Using GPAW, the mean nearest-neighbour distance and density of 13 crystals that contain tungsten were calculated with PBE. The results are set out in the table below. The column for mean atomic mass is included for comparison. It is fixed by the formula rather than obtained from the calculations.

```
crystal            mean nearest-neighbour distance (Å)  mean atomic mass (u)  density (g/cm³)
NbVWSi6 (P2)                                      2.52                 55.13              6.6
Nb3W (Fm-3m)                                      2.83                115.64             11.0
W2MoSiGe5 (C2)                                    2.63                 94.98             10.4
NbVW2O8 (Cmm2)                                    1.96                 53.29              7.9
AlCo6W (P-6m2)                                    2.50                 70.55             10.1
TaWMoP3 (P3m1)                                    2.48                 92.28             10.2
NbW2Mo3C6 (P3m1)                                  2.20                 68.38             10.7
W5Te8 (P-3m1)                                     2.72                149.23             10.2
WO3 (R-3c)                                        1.91                 57.96              6.9
AgW3 (P2/m)                                       2.68                164.85             16.7
Ta2WSi6 (C222)                                    2.57                 79.36              9.2
SrLaTlWO6 (F-43m)                                 2.21                 71.07              7.3
NiIrW2 (Pmm2)                                     2.69                154.65             17.9
```

Of all the crystals listed, NiIrW2 has the highest density (17.9 g/cm³) and NbVWSi6 the lowest (6.6 g/cm³). As a rule, though not always, the crystals whose density is higher are also those whose mean atomic mass is higher. Not every pair fits, however. For NbW2Mo3C6 and Ta2WSi6 the density is 10.7 g/cm³ and 9.2 g/cm³, and the mean atomic mass is 68.38 u and 79.36 u, so the higher density here goes with the lower mean atomic mass. Ta2WSi6 falls below NbW2Mo3C6 in density despite its heavier atoms, because its volume per atom of 14.35 Å³ exceeds that of NbW2Mo3C6, 10.60 Å³, and density is the ratio of mean atomic mass to volume per atom. NbVW2O8 and WO3 also run against the tendency. Although the density of NbVW2O8 is higher (7.9 g/cm³, compared with 6.9 g/cm³ for WO3), its mean atomic mass is lower, at 53.29 u as opposed to 57.96 u. The heavier atoms of WO3 would by themselves make it denser than NbVW2O8. They occupy more space, however, at 13.97 Å³ per atom against 11.23 Å³, and this is what makes WO3 the less dense crystal, because density is the mean atomic mass divided by the volume per atom. With a density of 10.1 g/cm³, AlCo6W is very close to W5Te8, at 10.2 g/cm³. The mean atomic mass is another matter: 70.55 u for AlCo6W, 149.23 u for W5Te8. Dividing the table into the 3 crystals that contain oxygen and those that do not gives mean density values of 7.4 g/cm³ and 11.3 g/cm³ respectively.